# Yttrium vacancies compared by maximum atomic spin moment and defect formation energy

For 9 yttrium vacancies, the table gives maximum atomic spin moment and defect formation energy. The values come from PBE calculations that I run in the unnamed code.

| crystal | crystal structure | defect | max. spin moment of an atom (μB) | defect formation energy (eV) |
|---|---|---|---|---|
| GdYSb2 | R-3m | Y vacancy, cell of 27 atoms | 7.0 | 4.8 |
| EuY2Se4 | I-42d | Y vacancy, cell of 27 atoms | 6.5 | 4.6 |
| YNiO3 | Pnma | Y vacancy, cell of 39 atoms | 0.6 | 10.5 |
| Y2AlGa2InN6 | P1 | Y vacancy (site 1 of 2), cell of 35 atoms | 0.5 | 8.5 |
| YAlO3 | R32 | Y vacancy, cell of 39 atoms | 0.4 | 10.5 |
| YTaO4 | P2_1 | Y vacancy, cell of 23 atoms | 0.4 | 12.1 |
| Y2Si2O7 | C2/m | Y vacancy, cell of 32 atoms | 0.3 | 14.4 |
| Y2O3 | Ia-3 | Y vacancy (site 2 of 2), cell of 39 atoms | 0.3 | 4.5 |
| YGa2N3 | P3m1 | Y vacancy, cell of 23 atoms | 0.2 | 4.5 |

The maximum atomic spin moment ranges from 0.2 μB for the Y vacancy in YGa2N3 up to 7.0 μB for the Y vacancy in GdYSb2. The maximum atomic spin moment tells you little about the defect formation energy here. The two show no clear link in this table. Of the crystals in the table, 5 contain oxygen. Their mean maximum atomic spin moment is 0.4 μB, against 3.5 μB for the others.

The defect energies are for neutral defects, with atoms exchanged with the pure elements.